For 7 crystals that contain chromium, the Fermi velocity, degree of spin polarisation near the Fermi level and net spin moment per atom were calculated with PBEsol using FLEUR. The results are given in the table. All crystal structures were relaxed beforehand with PBE.

\begin{tabular}{lrrrr}
\hline
crystal & structure & mean Fermi velocity (×10⁵ m/s) & degree of spin polarisation (\%) & net moment per atom (μB) \\
\hline
CrMoC2 & P4/mmm & 3.42 & 22 & 0.460 \\
CrB2 & P6/mmm & 2.82 & 46 & 0.316 \\
CrWN2 & Imm2 & 2.75 & 27 & 0.330 \\
CrN & rock salt & 2.16 & 69 & 1.171 \\
HfCrC2 & R-3m & 2.79 & 53 & 0.360 \\
ZrCrN2 & P4/mmm & 5.49 & 27 & 0.731 \\
HfCrN2 & P4/mmm & 5.75 & 22 & 0.714 \\
\hline
\end{tabular}

Among the listed crystals, the net spin moment per atom is largest for CrN (1.171 μB) and smallest for CrB2 (0.316 μB). Sorting the crystals by net spin moment per atom does not produce any clear ordering in Fermi velocity. A mean net spin moment per atom of 0.737 μB is found for the 4 crystals that contain nitrogen, and one of 0.379 μB for the rest.